For this table we calculated the minimum direct gaps of 6 crystals of space group P-3m1, using HSE12 as implemented in VASP 6.6.1. Before these calculations, the crystal structures had been relaxed with HSE06+D3. Unlike the other columns, the mean atomic mass is worked out from the formula alone.

```
crystal      minimum direct gap (eV)  mean atomic mass (u)
Mg2Al2Te2S3                    4.030                    50
Mg2Sc2Te2S3                    3.005                    54
Mg2In2Te2S3                    2.644                    70
Bi4Sb2Se3                      0.995                   146
Bi4As2Se3                      0.884                   136
Bi4P2Se3                       0.853                   126
```

At the upper end of the minimum direct gap range is Mg2Al2Te2S3, with 4.030 eV. At the lower end is Bi4P2Se3, with 0.853 eV. As a rule of thumb for this set, the larger the minimum direct gap, the lower the mean atomic mass, with some exceptions. The trend does not hold for Bi4Sb2Se3 and Bi4P2Se3. Bi4Sb2Se3 has a larger minimum direct gap than Bi4P2Se3 (0.995 eV and 0.853 eV). Its mean atomic mass of 146 u is still higher than the 126 u of Bi4P2Se3. The minimum direct gap increases step by step through Bi4P2Se3 0.853 eV, Bi4As2Se3 0.884 eV, Bi4Sb2Se3 0.995 eV, a series in which only one element changes, down a single group. If you split the table, the 3 crystals that contain sulfur come to a mean minimum direct gap of 3.226 eV, compared with 0.911 eV for the rest.